Using PBEsol as implemented in GPAW, we computed the net spin moments per atom of 7 crystals that contain antimony. The table below summarizes these values. Unlike the other columns, the mean atomic mass comes from the formula rather than from the calculations.

```
crystal             net moment per atom (μB)  mean atomic mass (u)
MnPdBiSb (P3m1)                        0.000                   123
Na2Mn2SbAs (P4mm)                      0.000                    59
LaCeSb2Te2 (P4mm)                      0.096                   130
Pt2Re2SnSb (R3m)                       0.367                   167
Cr3WSb4 (P2/m)                         1.008                   103
Mn2NiCuBiSb (Pmm2)                     1.435                    94
Cr2SbTe (P-6m2)                        1.469                    88
```

The mean atomic mass does not follow the net spin moment per atom in any evident way across this set.